## Table of density of states near the Fermi level and outward shift of the neighbours for point defects in crystals that contain carbon

This table contains 13 point defects in crystals that contain carbon. For each, the density of states near the Fermi level and outward shift of the neighbours were calculated with PBE in GPAW 26.7.0.

\begin{tabular}{lrrrr}
\hline
crystal & crystal structure & defect & DOS within 0.4 eV of the Fermi level (states/eV per atom) & mean outward shift of neighbours (Å) \\
\hline
Si6Ge5C & P3m1 & Ge vacancy (site 4 of 5), cell of 35 atoms & 0.228 & -0.661 \\
Si2GeC & P3m1 & Ge vacancy (site 3 of 3), cell of 35 atoms & 0.172 & -0.539 \\
Ta3NbC4 & P4/mmm & C vacancy (next to 6 Ta), cell of 31 atoms & 0.346 & 0.039 \\
HfTa2C3 & P-3m1 & Hf vacancy, cell of 23 atoms & 0.260 & 0.055 \\
Si3GeSnC3 & Pmm2 & C vacancy (3-fold site), cell of 31 atoms & 0.174 & 0.059 \\
HfTaC2 & R-3m & Ta vacancy, cell of 31 atoms & 0.231 & 0.062 \\
Zr6CN3 & R3 & N vacancy (site 2 of 3), cell of 29 atoms & 0.609 & 0.068 \\
TaVC2 & P4/mmm & C vacancy (next to 4 Ta and 2 V), cell of 31 atoms & 0.557 & 0.095 \\
TaNb2C3 & I4/mmm & C vacancy (next to 5 Nb and 1 Ta), cell of 29 atoms & 0.381 & 0.106 \\
WMo3C4 & Pmm2 & Mo vacancy (site 1 of 2), cell of 31 atoms & 0.321 & 0.106 \\
TiCrCN & R3m & C vacancy, cell of 27 atoms & 0.582 & 0.140 \\
Si5Ge2SnC4 & P3m1 & Sn-on-Si antisite (site 3 of 5), cell of 36 atoms & 0.205 & 0.192 \\
Si7C & P-43m & Si-on-C antisite, cell of 32 atoms & 0.053 & 0.355 \\
\hline
\end{tabular}

In this set, the density of states near the Fermi level does not follow the outward shift of the neighbours in any clear way. Averaged over the 4 crystals that contain germanium, the outward shift of the neighbours is −0.237 Å. For the remaining crystals it is 0.114 Å.